This table gives calculated minimum optical phonon frequencies of 13 crystals that contain tungsten. The calculations were done with PBEsol in the unnamed code. Unlike the other values, the mean atomic mass comes directly from the formula.

```json
[
  {"crystal": "WB3 (R-3m)", "mean atomic mass (u)": 54.1, "min. optical phonon at Γ (cm⁻¹)": 190.52},
  {"crystal": "TiNb2WC4 (P3m1)", "mean atomic mass (u)": 58.2, "min. optical phonon at Γ (cm⁻¹)": 95.90},
  {"crystal": "WMoSi4 (Imma)", "mean atomic mass (u)": 65.4, "min. optical phonon at Γ (cm⁻¹)": 161.90},
  {"crystal": "WSnS4 (Imma)", "mean atomic mass (u)": 71.8, "min. optical phonon at Γ (cm⁻¹)": -45.72},
  {"crystal": "WMoN2 (P3m1)", "mean atomic mass (u)": 77.0, "min. optical phonon at Γ (cm⁻¹)": 93.26},
  {"crystal": "Nb2W2C3 (I4/mmm)", "mean atomic mass (u)": 84.2, "min. optical phonon at Γ (cm⁻¹)": 106.53},
  {"crystal": "TiNiCuW (F-43m)", "mean atomic mass (u)": 88.5, "min. optical phonon at Γ (cm⁻¹)": 58.40},
  {"crystal": "ZrTiW2N2 (Amm2)", "mean atomic mass (u)": 89.1, "min. optical phonon at Γ (cm⁻¹)": -50.53},
  {"crystal": "CuW (P4/mmm)", "mean atomic mass (u)": 123.7, "min. optical phonon at Γ (cm⁻¹)": 155.16},
  {"crystal": "InRu2W (Heusler)", "mean atomic mass (u)": 125.2, "min. optical phonon at Γ (cm⁻¹)": 92.66},
  {"crystal": "Ta2WGe3 (Cmcm)", "mean atomic mass (u)": 127.3, "min. optical phonon at Γ (cm⁻¹)": -59.58},
  {"crystal": "RhW (WC type)", "mean atomic mass (u)": 143.4, "min. optical phonon at Γ (cm⁻¹)": 143.46},
  {"crystal": "TiTaW2 (P2/m)", "mean atomic mass (u)": 149.1, "min. optical phonon at Γ (cm⁻¹)": 125.11}
]
```

- Compared crystal by crystal, minimum optical phonon frequency and mean atomic mass follow no recognizable pattern.
- WMoN2 and InRu2W nearly match in minimum optical phonon frequency (93.26 cm⁻¹ and 92.66 cm⁻¹), whereas their mean atomic masses stand clearly apart at 77.0 u and 125.2 u.
- The minimum optical phonon frequency ranges from -59.58 cm⁻¹ for Ta2WGe3 to 190.52 cm⁻¹ for WB3.

Where the table shows a negative phonon frequency, the mode is imaginary and the structure is not stable in this form.